Computed change in volume per atom and distance to the site's neighbours for a set of point defects in crystals that contain antimony

We report the change in volume per atom and distance to the site's neighbours of 11 point defects in crystals that contain antimony. Every value results from a calculation with PBEsol in the unnamed code.

| crystal | crystal structure | defect | change in volume (%) | mean distance to neighbours (Å) |
|---|---|---|---|---|
| AlIn4Sb2P3 | R3m | Si-doped, cell of 30 atoms | −1.97 | 2.471 |
| Al2SbAs | P3m1 | 16.7% Zn | −0.87 | 2.485 |
| Al3Ga3SbAs5 | P3m1 | 16.7% Si | −0.18 | 2.510 |
| Sb | R-3m | Co-doped, cell of 32 atoms | −3.86 | 2.604 |
| Al2InSbAs2 | P3m1 | 11.1% Se | −0.76 | 2.652 |
| Sb4Te5Se | P1 | As-doped, cell of 40 atoms | −1.38 | 2.754 |
| La2Zn2SbAsO2 | P4mm | 6.25% Ga | 0.29 | 2.815 |
| GaInSb2 | R3m | 6.25% Te | 1.10 | 2.903 |
| AlGa3Sb4 | Cm | Pb-doped, cell of 32 atoms | 2.37 | 2.924 |
| GdSb | rock salt | 25% Mg | 0.83 | 3.094 |
| La3SbO3 | C2/m | 16.7% Ge | −0.24 | 3.754 |

Of all entries, Pb-doped AlGa3Sb4 shows the largest change in volume per atom, at 2.37 %, while Co-doped Sb shows the smallest change in volume per atom, at −3.86 %. A larger distance to the site's neighbours mostly goes with a larger change in volume per atom in this set. Compared with Al3Ga3SbAs5 with 16.7% Si, As-doped Sb4Te5Se has a larger distance to the site's neighbours (2.754 Å against 2.510 Å), yet a smaller change in volume per atom (−1.38 % against −0.18 %), contrary to the trend. With almost equal distance to the site's neighbours, 2.604 Å for Co-doped Sb and 2.652 Å for Al2InSbAs2 with 11.1% Se, the two crystals still differ clearly in change in volume per atom: −3.86 % against −0.76 %.